### Formation energy, volume per atom and band gap in a set of crystals of space group P-42_1m

This entry holds the formation energy, volume per atom and band gap of 8 crystals of space group P-42_1m, as calculated with PBE in VASP 6.6.1. Unlike the other columns, the mean atomic mass is taken from the formula rather than calculated.

```
crystal     mean atomic mass (u)  formation energy (eV/atom)  volume per atom (Å³)  band gap (eV)
YAgTe2                     113.0                      -0.932                  30.0           0.90
AlAgTe2                     97.5                      -0.167                  26.3           0.00
HfSnS4                      70.9                      -0.797                  23.5           0.00
HfTiN                       80.1                      -1.250                  14.0           0.00
La2Si3N4O3                  38.8                      -2.097                  13.2           2.93
Y2Si3N4O3                   30.5                      -2.097                  12.0           2.83
HfVO4                       48.9                      -2.896                  11.3           0.00
Sc2Si3N4O3                  23.2                      -1.934                  11.2           2.35
```

YAgTe2 has the largest volume per atom here, at 30.0 Å³, and Sc2Si3N4O3 the smallest, at 11.2 Å³. Crystals with a higher mean atomic mass tend to have a larger volume per atom as well, though not in every case. The tendency does not hold for HfTiN and HfSnS4. Although HfTiN has the higher mean atomic mass, 80.1 u compared with 70.9 u, its volume per atom of 14.0 Å³ is smaller than the 23.5 Å³ of HfSnS4. For the 4 entries that contain oxygen, the mean volume per atom is 11.9 Å³. The remaining entries give 23.4 Å³.

PBE usually gives volumes slightly larger than measured, and so densities that are slightly too low.